The maximum zone-centre phonon frequency without LO shift, mean nearest-neighbour distance and minimum optical phonon frequency of crystals that contain carbon

We consider here 16 crystals that contain carbon, whose maximum zone-centre phonon frequency without LO shift, mean nearest-neighbour distance and minimum optical phonon frequency were computed with MACE-MPA-0 in MACE and are listed in the table that follows.

| crystal | max. phonon at Γ, no LO shift (cm⁻¹) | mean nearest-neighbour distance (Å) | min. optical phonon at Γ (cm⁻¹) |
|---|---|---|---|
| Hf2Si3C5 (P3m1) | 791 | 1.97 | 19.47 |
| MgCO3 (R-3c) | 1400 | 1.46 | 190.29 |
| TiVC2 (R-3m) | 707 | 2.10 | 200.99 |
| Ti2NbMoC4 (Cmm2) | 544 | 2.21 | 113.69 |
| TiNbC (R3m) | 564 | 2.14 | 181.96 |
| VSi4SnC4 (Imm2) | 743 | 1.99 | −48.87 |
| Ta5W3C8 (R-3m) | 608 | 2.21 | −57.20 |
| CdCO3 (R-3c) | 1350 | 1.51 | 90.75 |
| Ca6P2TeC (P4/mmm) | 359 | 2.87 | −188.40 |
| Cu2CN2 (I4/mmm) | 2000 | 1.59 | −59.30 |
| VSi2SnC2 (P3m1) | 759 | 2.07 | −50.01 |
| LaCN (C2/m) | 1553 | 1.74 | −148.77 |
| Li4Te6CO (P-62m) | 452 | 2.43 | −123.98 |
| SiCO4 (P-6m2) | 1308 | 1.43 | −292.20 |
| TiNbWC3 (P3m1) | 635 | 2.18 | 65.40 |
| NaTi2PC (P4mm) | 459 | 2.26 | 94.53 |

As far as these crystals are concerned, the maximum zone-centre phonon frequency without LO shift and the minimum optical phonon frequency seem to vary independently. Averaged over the 5 crystals that contain titanium, the minimum optical phonon frequency is 131.31 cm⁻¹, compared with −60.75 cm⁻¹ for the others. Li4Te6CO and NaTi2PC have almost the same maximum zone-centre phonon frequency without LO shift (452 cm⁻¹ and 459 cm⁻¹), but clearly different minimum optical phonon frequencies: −123.98 cm⁻¹ and 94.53 cm⁻¹. No crystal in the table exceeds TiVC2 in minimum optical phonon frequency (200.99 cm⁻¹), and none falls below SiCO4 (−292.20 cm⁻¹).

In the table of phonon frequencies, a negative value denotes an imaginary frequency, which indicates that the structure is not stable in this form.